## Crystals of space group P4/mmm that contain nitrogen: elastic constant C11 and lattice parameter a

Below you will find 12 crystals of space group P4/mmm that contain nitrogen. Their elastic constant C11 and lattice parameter a were computed with SevenNet-l3i5 in SevenNet. The mean atomic mass does not come out of the calculations but follows from the chemical formula.

| crystal | C11 (GPa) | mean atomic mass (u) | a (Å) |
|---|---|---|---|
| HfV3N4 | 464.9 | 48.4 | 3.0076 |
| TiMoN2 | 290.0 | 43.0 | 3.0551 |
| ScAlN2 | 425.3 | 25.0 | 3.0659 |
| WMoN2 | 289.9 | 77.0 | 3.0828 |
| Mg3BN3 | 226.9 | 18.0 | 3.1155 |
| ScGaN2 | 388.8 | 35.7 | 3.1296 |
| HfVCN | 525.4 | 63.9 | 3.1712 |
| HfTiCN | 449.4 | 63.1 | 3.1908 |
| HfMoCN | 414.0 | 75.1 | 3.2148 |
| HfWCN | 380.5 | 97.1 | 3.2497 |
| ScInN2 | 323.6 | 46.9 | 3.2560 |
| Mn2GaNiN | 388.5 | 50.5 | 3.7374 |

Among these crystals, HfVCN has the highest elastic constant C11 (525.4 GPa) and Mg3BN3 the lowest (226.9 GPa). In this table there is no clear relation between elastic constant C11 and mean atomic mass. The series ScAlN2 425.3 GPa, ScGaN2 388.8 GPa, ScInN2 323.6 GPa shows a steady drop in elastic constant C11 as one element moves down its group.

A calculated crystal is not always one that can be made. Some of the crystals here exist only on paper, and calculations like these cannot settle the question.